The following table gives the formation energy, mean nearest-neighbour distance, density and band gap for 11 crystals of space group P1 that contain sulfur. These values come from PBEsol calculations carried out in VASP.

| crystal | formation energy (eV/atom) | mean nearest-neighbour distance (Å) | density (g/cm³) | band gap (eV) |
|---|---|---|---|---|
| MgZnSi2S6 | -0.7882 | 2.149 | 2.635 | 2.5 |
| ZrGe2S2O4 | -1.6481 | 1.873 | 3.898 | 2.3 |
| Na6B2Se5S | -0.7972 | 2.345 | 3.051 | 2.0 |
| Li6Sb2Se3S3 | -0.8921 | 2.489 | 3.524 | 1.8 |
| Mg4Ga2Ag2Se3S5 | -0.9091 | 2.371 | 3.832 | 1.8 |
| GeSnSeS3 | -0.3088 | 2.281 | 3.855 | 1.7 |
| Li4C2S5O | -0.7358 | 1.787 | 1.758 | 1.7 |
| In4Te3S3 | -0.3705 | 2.543 | 5.083 | 0.9 |
| Cu4SiGeS6 | -0.4317 | 2.200 | 4.322 | 0.5 |
| Hf2Sn2SeS7 | -0.8719 | 2.547 | 6.146 | 0.3 |
| GeSn3Se3S5 | -0.3382 | 2.526 | 4.888 | 0.2 |

A larger band gap is, in most cases, accompanied by a lower density. Compared with Li4C2S5O, ZrGe2S2O4 has a larger band gap (2.3 eV against 1.7 eV) but a higher density (3.898 g/cm³ against 1.758 g/cm³), contrary to the trend. Such calculations leave open whether each crystal can be prepared. Some of them exist only on paper.